## Films with (010) faces and their calculated ionisation energy, electron affinity and minimum direct gap

For 16 films with (010) faces the table gives ionisation energy, electron affinity and minimum direct gap. The numbers were calculated with PBEsol, run in ABINIT.

```
crystal         crystal structure    film  ionisation energy (eV)  electron affinity (eV)  minimum direct gap (eV)
AlHO2(010)                   Pnma   5.7 Å                   7.239                    2.82                    4.433
ZrHfO4(010)                P2_1/m   3.6 Å                   6.143                    2.49                    3.720
Ge2SiN4(010)               P2_1/m   7.6 Å                   5.949                    4.99                    0.958
Al3GaP4(010)                   Cm   9.6 Å                   5.720                    4.05                    1.833
Al4GaAsP4(010)                 Cm   5.8 Å                   5.548                    5.21                    0.574
Al2GaP3(010)                 Imm2   5.8 Å                   5.534                    5.08                    0.667
GaAl3N4(010)                   Cm   4.7 Å                   5.488                    3.65                    1.836
AlGa2InP4(010)                 Cm   9.8 Å                   5.454                    3.94                    1.681
AlGa5P6(010)                   Cm  11.5 Å                   5.402                    4.41                    1.595
AlGa2AsP2(010)                 Cm   7.8 Å                   5.362                    4.27                    1.292
Ga3InP4(010)                   Cm   7.8 Å                   5.331                    4.16                    1.616
TiSiN2O(010)                   Cc   5.8 Å                   5.263                    3.29                    1.978
Al6SbAsP4(010)                 Cm  17.9 Å                   5.093                    4.58                    1.015
CaH2(010)                    Pnma   3.5 Å                   5.083                    1.87                    3.375
AlBN2(010)                     Cm   6.8 Å                   4.667                    2.79                    1.909
SrSnO2(010)                P2_1/m   4.4 Å                   4.469                    2.36                    2.152
```

A larger minimum direct gap usually comes with a smaller electron affinity here, with some exceptions. The trend fails for AlHO2(010) and SrSnO2(010). AlHO2(010) leads in minimum direct gap, 4.433 eV to 2.152 eV, and yet its electron affinity of 2.82 eV is larger than the 2.36 eV of SrSnO2(010). The largest minimum direct gap belongs to AlHO2(010), at 4.433 eV, and the smallest minimum direct gap to Al4GaAsP4(010), at 0.574 eV.